Calculated density, volume per atom and formation energy for crystals that contain selenium

Using UPET 0.3.1 with PET-OMAD-S, the density, volume per atom and formation energy were calculated for 9 crystals that contain selenium, and the results are collected in the table below. The column with the mean atomic mass follows from the formula alone and is not a calculated result.

\begin{tabular}{lrrrr}
\hline
crystal & density (g/cm³) & mean atomic mass (u) & volume per atom (Å³) & formation energy (eV/atom) \\
\hline
NaAsSe2 (Cm) & 4.40 & 63.96 & 24.124 & -0.486 \\
Ge2SeS (P4/mmm) & 5.25 & 64.07 & 20.282 & -0.246 \\
Mg3Hg4Se5S2 (R3m) & 5.94 & 95.30 & 26.629 & -0.649 \\
CdHgSeS (P3m1) & 6.59 & 106.01 & 26.698 & -0.379 \\
Sn3TeSe2 (P2/m) & 6.35 & 106.95 & 27.947 & -0.378 \\
MgPb3Se2S2 (Cm) & 7.21 & 108.50 & 24.973 & -0.718 \\
ZnPb3Se4 (P3m1) & 6.40 & 125.36 & 32.544 & -0.373 \\
Bi2Se3 (R-3m) & 8.17 & 130.97 & 26.633 & -0.007 \\
Bi2Se (I4\_1/amd) & 8.81 & 165.64 & 31.226 & -0.151 \\
\hline
\end{tabular}

The volume per atom ranges from 20.282 Å³ for Ge2SeS up to 32.544 Å³ for ZnPb3Se4. When the crystals are compared, those with a larger volume per atom usually also show a higher mean atomic mass, though there may be exceptions. CdHgSeS and MgPb3Se2S2 go against this tendency. CdHgSeS has the larger volume per atom of the two (26.698 Å³ against 24.973 Å³), but its mean atomic mass (106.01 u) is lower than that of MgPb3Se2S2 (108.50 u).